Using MACE at the MACE-MPA-0 level, we computed the mean nearest-neighbour distance, minimum optical phonon frequency and formation energy of 7 crystals that contain tellurium. The table collects these results.

```
crystal	structure	mean nearest-neighbour distance (Å)	min. optical phonon at Γ (cm⁻¹)	formation energy (eV/atom)
Co3Te4	Fd-3m	2.47	83.69	-0.16
ZnCdTe2	P3m1	2.74	34.29	-0.48
Sn3TeSeS	Cm	2.93	31.81	-0.37
CaZn3Te4	Amm2	2.73	15.23	-0.64
GaInTeSe	Ima2	2.73	-38.81	-0.41
ZnPb4Te5	C2/m	3.05	-63.14	-0.36
Na2Bi2Te3Se	Imm2	3.07	-87.60	-0.55
```

Crystals with a larger mean nearest-neighbour distance mostly have a lower minimum optical phonon frequency, although this is a tendency rather than a strict rule. Compare Sn3TeSeS with GaInTeSe. Although Sn3TeSeS has the larger mean nearest-neighbour distance of the two (2.93 Å against 2.73 Å), its minimum optical phonon frequency of 31.81 cm⁻¹ is higher than the -38.81 cm⁻¹ of GaInTeSe. No crystal in the table exceeds Co3Te4 in minimum optical phonon frequency (83.69 cm⁻¹), and none falls below Na2Bi2Te3Se (-87.60 cm⁻¹). Although ZnCdTe2 and GaInTeSe agree closely in mean nearest-neighbour distance (2.74 Å and 2.73 Å), the minimum optical phonon frequency of ZnCdTe2 is 34.29 cm⁻¹ and that of GaInTeSe is -38.81 cm⁻¹. Negative values in the phonon table are how imaginary frequencies are written. If a structure has one, we conclude that it is not stable in this form.